# Crystals that contain germanium: band gaps

For 6 crystals that contain germanium, the table gives band gaps. The values come from PBE+SOC calculations that I run in VASP 6.6.1. I relaxed the crystal structures beforehand with PBEsol, a different method from the one behind these values. The mean atomic mass is taken from the formula, not from the calculations.

| crystal | structure | mean atomic mass (u) | band gap (eV) |
|---|---|---|---|
| GePb4 | R-3m | 180 | 0.00 |
| GeSn2Pb | Pmm2 | 129 | 0.00 |
| W2Si3Ge | Amm2 | 87 | 0.00 |
| SiGe9 | Imm2 | 68 | 0.17 |
| Ge2SnO6 | C2 | 40 | 2.63 |
| Si4Ge | R-3m | 37 | 0.48 |

I see a tendency for the band gap to be smaller in crystals whose mean atomic mass is higher. Ge2SnO6 and Si4Ge go against this: Ge2SnO6 has the higher mean atomic mass (40 u against 37 u), yet its band gap is larger, 2.63 eV against 0.48 eV.